**Electron affinity, band gap and ionisation energy in a set of films with (010) faces**

The table below lists the electron affinity, band gap and ionisation energy of 7 films with (010) faces, as calculated with r2SCAN in VASP.

```
crystal        crystal structure             film  electron affinity (eV)  band gap (eV)  ionisation energy (eV)
NaHO(010)                 P2_1/m           15.2 Å                     1.1           3.06                   4.149
ZrO2(010)                 P2_1/c            7.8 Å                     1.3           2.54                   3.804
ScAlN2(010)               Pna2_1           10.3 Å                     1.7           3.03                   4.755
SiGe(010)                     Cm  7.9 Å, H-capped                     3.3           1.38                   4.709
SiSn(010)                   Imm2  7.4 Å, H-capped                     3.6           1.19                   4.841
MgZn2Se3(010)               Imm2           18.3 Å                     3.9           2.48                   6.346
Ga2InAs3(010)             Cmc2_1           10.6 Å                     3.9           1.17                   5.115
```

NaHO(010) shows the largest band gap in the table (3.06 eV), while the smallest belongs to Ga2InAs3(010) (1.17 eV). As the electron affinity increases, the band gap mostly decreases. MgZn2Se3(010) and SiSn(010) form an exception: with electron affinity values of 3.9 eV and 3.6 eV, the band gap of MgZn2Se3(010) (2.48 eV) is larger than that of SiSn(010) (1.19 eV).